## Results for crystals of four elements: longitudinal speed of sound and mean nearest-neighbour distance

The table lists longitudinal speed of sound and mean nearest-neighbour distance for 12 crystals of four elements, all calculated with MACE-MPA-0+D3(BJ) in MACE.

```
crystal      structure  longitudinal speed of sound (km/s)  mean nearest-neighbour distance (Å)
TaNbAg2O6          R-3                                5.87                                2.083
AlGaIn8As10         Cm                                4.11                                2.573
ScAlInN3        P2_1/m                                8.12                                2.140
GaInP6O18           P1                                5.75                                1.562
La4C4S3O            Cm                                4.64                                2.157
MgBeCd2Te4          Cm                                3.53                                2.623
YScTa2O8            P2                                5.07                                1.972
Mg2SiGeO6           Cm                                7.50                                1.818
YAl2InO6            Cm                                6.80                                1.856
LaLuY2O6            Cm                                5.28                                2.239
SrMgTi2O6        Fm-3m                                8.55                                2.096
ScAl2InSe6          Cm                                4.06                                2.494
```

A tendency showed between longitudinal speed of sound and mean nearest-neighbour distance: as one rose, the other mostly fell. Against this tendency, SrMgTi2O6 had a higher longitudinal speed of sound than GaInP6O18 (8.55 km/s and 5.75 km/s) but a larger mean nearest-neighbour distance (2.096 Å and 1.562 Å).

ScAlInN3 and YScTa2O8 were a further exception: ScAlInN3 had the higher longitudinal speed of sound (8.12 km/s against 5.07 km/s), yet its mean nearest-neighbour distance was larger than that of YScTa2O8 (2.140 Å against 1.972 Å). The longitudinal speed of sound ranged from 3.53 km/s for MgBeCd2Te4 to 8.55 km/s for SrMgTi2O6.